# Band gap, ionisation energy and electron affinity in a set of films with (110) faces

This table presents the band gap, ionisation energy and electron affinity of 10 films with (110) faces. The values were computed with r2SCAN+D4 using VASP. The crystal structures used in these calculations had previously been relaxed with PBE.

| crystal | crystal structure | film | band gap (eV) | ionisation energy (eV) | electron affinity (eV) |
|---|---|---|---|---|---|
| MgO(110) | zinc blende | 8.2 Å | 3.33 | 5.71 | 2.38 |
| CsAu(110) | CsCl type | 15.5 Å | 1.65 | 3.92 | 2.28 |
| CdSe(110) | zinc blende | 11.0 Å | 1.59 | 5.98 | 4.39 |
| CsTlI2(110) | – | 11 Å, Tl at the surface | 3.16 | 6.05 | 2.89 |
| CsI(110) | – | 11 Å, Cs at the surface | 4.12 | 5.40 | 1.28 |
| AlP(110) | – | 8 Å, P at the surface | 1.79 | 6.05 | 4.27 |
| CdO(110) | zinc blende | 14.6 Å | 0.55 | 5.87 | 5.32 |
| KI(110) | CsCl type | 15.4 Å | 3.74 | 5.28 | 1.54 |
| AlB2P3(110) | Cmc2_1 | 15.5 Å | 1.12 | 5.17 | 4.05 |
| Al2SbP(110) | – | 8 Å, Sb at the surface | 0.39 | 4.58 | 4.19 |

The band gap ranges from 0.39 eV for Al2SbP(110) to 4.12 eV for CsI(110). A larger band gap is usually accompanied by a smaller electron affinity in this table. Not every pair follows the trend. CdSe(110), whose band gap is larger than that of Al2SbP(110) (1.59 eV versus 0.39 eV), has an electron affinity of 4.39 eV, which is larger than the 4.19 eV found for Al2SbP(110).